## Effective electron mass and band gap results for crystals that contain oxygen

For 8 crystals that contain oxygen, the effective electron mass and band gap were calculated at the PBEsol level in Quantum ESPRESSO 7.5. The results are tabulated below. The mean atomic mass listed was obtained from the formula of each crystal.

```
crystal      structure  electron mass (mₑ)  mean atomic mass (u)  band gap (eV)
KCdGeO3F         P-6m2                 0.3                    42           0.92
Hf2Ge3O10         C2/m                 0.3                    49           1.64
HfSn3O8          I-42m                 0.2                    55           1.79
ZrHfSn2O6          R3m                 0.4                    60           2.63
ZnAl3GaCdO8        R3m                 0.3                    33           2.82
BaCaZr2O6         Pmm2                 0.7                    46           3.24
ZnN2O6            Pa-3                 7.5                    21           3.41
YTaO4         I4_1/amd                 0.6                    56           4.39
```

Crystals with a larger band gap generally had a larger effective electron mass as well. Against the tendency, HfSn3O8 shows a larger band gap than KCdGeO3F (1.79 eV vs. 0.92 eV), while its effective electron mass is smaller (0.2 mₑ vs. 0.3 mₑ).